All 7 films that contain tungsten in the table were run through SIESTA with PW91 to obtain their density of states near the Fermi level and work function. Before these calculations, all crystal structures had been relaxed with PBEsol.

```
crystal,crystal structure,film,DOS within 0.2 eV of the Fermi level (states/eV per atom),work function (eV)
WMo(100),Cmmm,9.4 Å,0.96,3.456
NbWMoSi6(100),Fmm2,9.1 Å,0.56,3.980
WN(11-20),WC type,7.1 Å,0.61,4.256
WP2(100),C2/m,3.7 Å,0.56,4.567
WMoSi3Ge(110),P4mm,6.8 Å,0.66,4.196
W3Mo2(001),C2/m,14.9 Å,0.68,3.448
ZrWSi(010),Ima2,9.4 Å,0.84,3.081
```

Crystals with a higher density of states near the Fermi level tend to have a smaller work function, though not in every case. Compared with NbWMoSi6(100), WN(11-20) has a higher density of states near the Fermi level, 0.61 states/eV per atom against 0.56 states/eV per atom, and nevertheless a larger work function, 4.256 eV against 3.980 eV.